Using VASP with r2SCAN+D3(BJ), we calculated the density, band gap and mean nearest-neighbour distance of 10 crystals that contain antimony, and the results are collected in the table. Only the formula is needed for the mean atomic mass, so it is not a result of the calculations.

| crystal | mean atomic mass (u) | density (g/cm³) | band gap (eV) | mean nearest-neighbour distance (Å) |
|---|---|---|---|---|
| Sb2Te3 (Immm) | 125.26 | 6.72 | 0.00 | 3.079 |
| Rb3Au3Sb2 (R-3m) | 136.35 | 6.98 | 1.33 | 3.049 |
| In2SbI (P6_3mc) | 119.58 | 4.92 | 0.68 | 2.912 |
| Ga6InSb7 (Imm2) | 98.96 | 5.62 | 0.35 | 2.653 |
| In4Sb4SeS3 (Cm) | 93.46 | 4.95 | 1.10 | 2.633 |
| BiSb3Se6 (R3m) | 104.81 | 6.34 | 0.26 | 2.842 |
| Sb2Se3 (P-3m1) | 96.09 | 5.80 | 0.28 | 2.826 |
| BiSb3Te4Se2 (Pm) | 124.26 | 6.57 | 0.26 | 2.974 |
| Sb2I2F11 (C2) | 47.09 | 4.55 | 0.00 | 1.988 |
| Sb4Te3Se3 (P2/m) | 110.68 | 6.14 | 0.00 | 2.867 |

Between mean atomic mass and band gap, the table shows no evident link. Crystals that contain tellurium, 3 in all, reach a mean band gap of 0.09 eV. The remaining ones come to 0.57 eV.